## Values of density of states near the Fermi level and maximum atomic spin moment in a set of crystals of space group P-4m2

We calculated the density of states near the Fermi level and maximum atomic spin moment of 7 crystals of space group P-4m2 with LDA, using SIESTA, and list them in the following table. The structures had been relaxed with PBEsol before these calculations. The mean atomic mass was obtained from the formula of each crystal, not calculated.

\begin{tabular}{lrrr}
\hline
crystal & DOS within 0.2 eV of the Fermi level (states/eV per atom) & max. spin moment of an atom (μB) & mean atomic mass (u) \\
\hline
MnAl2FeSn2 & 0.8 & 1.769 & 67.03 \\
Nb2Co3Pt3 & 0.7 & 0.002 & 118.48 \\
Mn3Fe3Co2 & 1.0 & 2.428 & 56.28 \\
CrFeCo3Cu3 & 1.1 & 2.681 & 59.41 \\
MnCo4Ni3 & 1.1 & 2.760 & 58.34 \\
Mn2CuAgAs2 & 0.3 & 3.224 & 71.86 \\
TiCo3Pt3Mo & 0.9 & 0.491 & 113.23 \\
\hline
\end{tabular}

In most cases, the higher the mean atomic mass, the lower the density of states near the Fermi level. CrFeCo3Cu3 runs against this trend: its mean atomic mass is higher than that of Mn3Fe3Co2 (59.41 u against 56.28 u), yet its density of states near the Fermi level is higher (1.1 states/eV per atom against 1.0 states/eV per atom).